The table below lists the maximum gap near the Fermi level, change in volume per atom and distance to the site's neighbours of 8 phosphorus-doped crystals that contain sulfur, which I calculated with GFN1-xTB in tblite 0.8.0.

```
crystal,crystal structure,defect,max. gap near the Fermi level (eV),change in volume (%),mean distance to neighbours (Å)
WSeS,C2/m,"P-doped, cell of 24 atoms",0.8,-2.1,2.46
W4SeS7,Cm,"P-doped, cell of 24 atoms",1.0,-1.7,2.46
W2SeS3,Pmm2,"P-doped, cell of 24 atoms",0.8,-1.7,2.45
WMoS4,P-6m2,"P-doped, cell of 24 atoms",0.3,-1.6,2.46
MoSeS,P6_3mc,"P-doped, +1.5% biaxial strain in the (0001) plane, cell of 24 atoms",0.7,-1.2,2.51
ZrSeS,Imma,"P-doped, cell of 24 atoms",0.3,-1.1,2.56
WMoSe2S2,P3m1,"P-doped, −1.5% biaxial strain in the (0001) plane, cell of 24 atoms",0.6,-0.9,2.52
W4TeS7,P3m1,"P-doped, cell of 36 atoms",0.3,-0.6,2.48
```

Sorting by distance to the site's neighbours roughly sorts by change in volume per atom too, since larger distances to the site's neighbours tend to come with larger changes in volume per atom. I note P-doped ZrSeS against P-doped W4TeS7 as an exception: the distance to the site's neighbours is 2.56 Å vs. 2.48 Å, so the distance to the site's neighbours of P-doped ZrSeS is larger, while its change in volume per atom, -1.1 %, is smaller than the -0.6 % I get for P-doped W4TeS7. Of all entries, P-doped ZrSeS comes out with the largest distance to the site's neighbours (2.56 Å). The smallest distance to the site's neighbours is that of P-doped W2SeS3, at 2.45 Å.